**Computed maximum atomic spin moment and formation energy of selected crystals of space group Fddd**

The table lists the maximum atomic spin moment and formation energy of 12 crystals of space group Fddd, calculated with PBE+U in VASP.

```
crystal      max. spin moment of an atom (μB)  formation energy (eV/atom)
Eu2LuGe3                                  6.8                       -0.40
K3Ca2VO6                                  0.0                       -2.44
Li4Mn2O5                                  3.7                       -2.14
ZnNi2P2O8                                 1.8                       -2.04
MnCr2As2O10                               4.7                       -1.81
Na3Mn2O4                                  4.2                       -1.77
Gd2TlSi3                                  6.9                       -0.31
SrGdAgGe3                                 7.0                       -0.51
Na4Cr2O5                                  2.9                       -1.93
Ca2VAg3O6                                 0.0                       -1.87
KEuSb3                                    6.8                       -0.54
Ni2HgAs2O8                                1.8                       -1.34
```

A larger maximum atomic spin moment generally goes with a higher formation energy in this set. Comparing Li4Mn2O5 with Ca2VAg3O6 gives a counterexample. The maximum atomic spin moment of Li4Mn2O5 (3.7 μB) exceeds that of Ca2VAg3O6 (0.0 μB), while the formation energy of Li4Mn2O5 (-2.14 eV/atom) is lower than that of Ca2VAg3O6 (-1.87 eV/atom). Gd2TlSi3 has the highest formation energy in the table (-0.31 eV/atom), and K3Ca2VO6 the lowest formation energy (-2.44 eV/atom).